**Table of maximum shift of a host atom, defect formation energy and density of states near the Fermi level for copper vacancies**

With PBEsol in the unnamed code, the maximum shift of a host atom, defect formation energy and density of states near the Fermi level were calculated for 14 copper vacancies, and the table collects the results.

| crystal | crystal structure | defect | max. shift of a host atom (Å) | defect formation energy (eV) | DOS within 0.4 eV of the Fermi level (states/eV per atom) |
|---|---|---|---|---|---|
| Ti2Al2Cu2PtIr | P-4m2 | Cu vacancy (site 1 of 2), cell of 31 atoms | 0.123 | 0.331 | 0.58 |
| BaCuAs | P6_3/mmc | Cu vacancy, cell of 23 atoms | 0.075 | 0.507 | 0.24 |
| AlNiCu2 | F-43m | Cu vacancy (next to 4 Al and 4 Cu), cell of 31 atoms | 0.242 | 0.568 | 0.41 |
| GaCu6Sn | P-6m2 | Cu vacancy (site 2 of 2), cell of 23 atoms | 0.145 | 0.619 | 0.32 |
| YCu | CsCl type | Cu vacancy, cell of 31 atoms | 0.024 | 0.620 | 0.76 |
| YCu2 | Imma | Cu vacancy, cell of 23 atoms | 0.086 | 0.677 | 0.64 |
| AlCu6Sn | Pmm2 | Cu vacancy (site 1 of 4), cell of 31 atoms | 0.153 | 0.763 | 0.30 |
| ThCu2H2 | P6/mmm | Cu vacancy, cell of 29 atoms | 0.233 | 0.812 | 0.45 |
| Al5Cu4Ag | Cm | Cu vacancy (next to 2 Ag, 7 Al and 3 Cu), cell of 29 atoms | 0.111 | 0.823 | 0.21 |
| In3Cu8Sn | R3m | Cu vacancy (site 1 of 4), cell of 35 atoms | 0.066 | 0.863 | 0.26 |
| Al3Cu | C2/m | Cu vacancy, cell of 47 atoms | 0.056 | 0.927 | 0.35 |
| ZnCu | R-3m | Cu vacancy, cell of 31 atoms | 0.051 | 1.007 | 0.28 |
| Ba2Cu3O5 | Cmmm | Cu vacancy (site 2 of 2), cell of 49 atoms | 0.236 | 1.121 | 0.32 |
| Cr2CuS4 | spinel | Cu vacancy, cell of 27 atoms | 0.112 | 1.198 | 0.42 |

The maximum shift of a host atom of the Cu vacancy in AlNiCu2, 0.242 Å, is the largest in the table, and that of the Cu vacancy in YCu, 0.024 Å, is the smallest. No evident pattern links the maximum shift of a host atom to the defect formation energy among these crystals. Nearly equal in maximum shift of a host atom (0.111 Å and 0.112 Å), the Cu vacancy in Al5Cu4Ag and the Cu vacancy in Cr2CuS4 differ clearly in defect formation energy (0.823 eV and 1.198 eV).

Each defect is neutral, and its energy refers to exchange of atoms with the pure elements.